# Minimum direct gap and mean nearest-neighbour distance of sheets that contain tin

Table lists 8 sheets that contain tin with minimum direct gap and mean nearest-neighbour distance, calculated with r2SCAN in VASP.

```
crystal,minimum direct gap (eV),mean nearest-neighbour distance (Å)
Hf2GeSnO6,3.897,2.0428
Pt2SnS6,2.125,2.4075
ZnSnS2,2.300,2.4231
SnAsSe,2.065,2.5142
Pt2SnSe6,1.584,2.5330
GaSnSbS4,0.992,2.6437
Pt2SnTe6,0.900,2.7188
ScSnSbSe4,0.961,2.8015
```

The largest minimum direct gap belongs to Hf2GeSnO6 (3.897 eV) and the smallest to Pt2SnTe6 (0.900 eV). Where the minimum direct gap is larger, the mean nearest-neighbour distance is mostly smaller. ZnSnS2 and Pt2SnS6 go against the trend. Minimum direct gap: 2.300 eV and 2.125 eV. Mean nearest-neighbour distance: 2.4231 Å and 2.4075 Å, so the mean nearest-neighbour distance of ZnSnS2 is larger.